Calculated elastic constant C12, elastic constant C44 and density for crystals that contain silicon

Calculated with PET-OMat-S in UPET, the elastic constant C12, elastic constant C44 and density of 16 crystals that contain silicon are collected in the table below.

| crystal | structure | C12 (GPa) | C44 (GPa) | density (g/cm³) |
|---|---|---|---|---|
| Si9Sn | R3m | 40 | 45.9 | 2.84 |
| MgSiAs2 | I-42d | 42 | 41.8 | 3.48 |
| Si9Sn | I-4 | 44 | 65.1 | 2.85 |
| LaCoPdSi2 | I-4m2 | 64 | 79.9 | 6.90 |
| CeDyFe2Si2 | P4mm | 68 | 26.2 | 7.30 |
| Si5GeSnC5 | P3 | 76 | 98.6 | 4.23 |
| Ti4ZnSiC2 | P-6m2 | 86 | 73.2 | 4.78 |
| VSi3C4 | P3m1 | 109 | 76.7 | 3.53 |
| NbWSi2C4 | P3m1 | 118 | 55.5 | 6.56 |
| WMoSi2C4 | P3m1 | 120 | 38.0 | 6.83 |
| Nb3Co3SiGe2 | P-62m | 121 | 120.0 | 8.23 |
| Ta2NiRuSi2 | R-3m | 125 | 61.9 | 9.61 |
| ZrTaCoSi2 | I-4m2 | 145 | 40.5 | 8.14 |
| NbWSi | P-62m | 157 | 129.6 | 10.77 |
| CoNi3SiGe | P3m1 | 212 | 51.7 | 8.22 |
| Co2Pd2SiGe | P-6m2 | 336 | 33.8 | 9.03 |

- The highest density in the table belongs to NbWSi (10.77 g/cm³), the lowest to Si9Sn (R3m) (2.84 g/cm³).
- As a rule, a higher density goes with a higher elastic constant C12 in this table, though not in every case.
- Compared with VSi3C4, LaCoPdSi2 has the higher density (6.90 g/cm³ against 3.53 g/cm³), yet its elastic constant C12, at 64 GPa against 109 GPa, is lower.
- Of the crystals in the table, 3 contain tin. Their mean density is 3.31 g/cm³, while the remaining ones average 7.18 g/cm³.